**Crystals of three elements: mean nearest-neighbour distance and density**

I calculated the mean nearest-neighbour distance and density of 14 crystals of three elements with MACE-MPA-0 in MACE, and the table below lists the results. Mean atomic masses follow from the formulas alone.

| crystal | structure | mean atomic mass (u) | mean nearest-neighbour distance (Å) | density (g/cm³) |
|---|---|---|---|---|
| LiCuO | Cmme | 28.8 | 1.85 | 3.7 |
| TaSiC2 | P6_3mc | 58.3 | 1.94 | 7.8 |
| RhRuO4 | P2_1/c | 44.7 | 1.98 | 6.7 |
| ZrTi3N4 | Pmmm | 36.4 | 2.13 | 5.8 |
| LuAlN2 | P4/mmm | 57.5 | 2.24 | 8.4 |
| HfNiSi4 | R-3m | 58.3 | 2.39 | 6.2 |
| Ga3Sb2P | C222_1 | 80.6 | 2.49 | 5.1 |
| Zr2AlSi2 | Immm | 53.1 | 2.55 | 5.2 |
| SiGeSn2 | Pmm2 | 84.5 | 2.55 | 5.0 |
| Fe3NiPt | P4mm | 84.3 | 2.56 | 11.0 |
| ZrMoSi4 | P2 | 49.9 | 2.58 | 5.5 |
| Zn6Sb3As | R-3m | 83.2 | 2.63 | 5.5 |
| ScTaGa2 | Pmmm | 91.3 | 2.84 | 8.8 |
| PrMgCd2 | Heusler | 97.5 | 3.19 | 6.5 |

Of all rows, PrMgCd2 shows the largest mean nearest-neighbour distance, at 3.19 Å. The smallest mean nearest-neighbour distance belongs to LiCuO, at 1.85 Å. On the whole the mean atomic mass goes up with the mean nearest-neighbour distance, with some exceptions. One exception is ZrMoSi4: its mean nearest-neighbour distance is larger than that of Ga3Sb2P (2.58 Å against 2.49 Å), yet its mean atomic mass is lower (49.9 u against 80.6 u).